Table of minimum direct gap, mean nearest-neighbour distance and surface energy for films that contain oxygen

The minimum direct gap, mean nearest-neighbour distance and surface energy shown here for 8 films that contain oxygen come from LDA calculations run in the unnamed plane-wave code.

| crystal | crystal structure | film | minimum direct gap (eV) | mean nearest-neighbour distance (Å) | surface energy (J/m²) |
|---|---|---|---|---|---|
| LiNbO2(11-20) | P6_3/mmc | 7.2 Å | 0.30 | 1.9602 | 2.70 |
| HfO2(100) | P4_2/nmc | 5.3 Å | 2.52 | 2.0633 | 2.10 |
| SnSiO4(010) | Cmmm | 6.4 Å | 1.81 | 1.8312 | 1.28 |
| Ga2O3(001) | C2/m | 5.6 Å | 1.56 | 1.8123 | 1.06 |
| La2YScO6(010) | Cm | 7.5 Å | 3.06 | 2.1006 | 1.05 |
| LuTaO4(010) | Pc | 5.0 Å | 3.96 | 1.9353 | 0.98 |
| LaYO3(001) | C2/m | 17.2 Å | 3.65 | 2.2497 | 0.93 |
| CaMoO4(001) | I4_1/a | 11.1 Å | 3.29 | 1.8598 | 0.65 |

- There is a general tendency here: the surface energy is mostly lower where the minimum direct gap is larger.
- Not every pair fits. The minimum direct gap of HfO2(100) is larger than that of Ga2O3(001) (2.52 eV against 1.56 eV), and still the surface energy of HfO2(100) is higher (2.10 J/m² against 1.06 J/m²).
- The minimum direct gap ranges from 0.30 eV for LiNbO2(11-20) up to 3.96 eV for LuTaO4(010).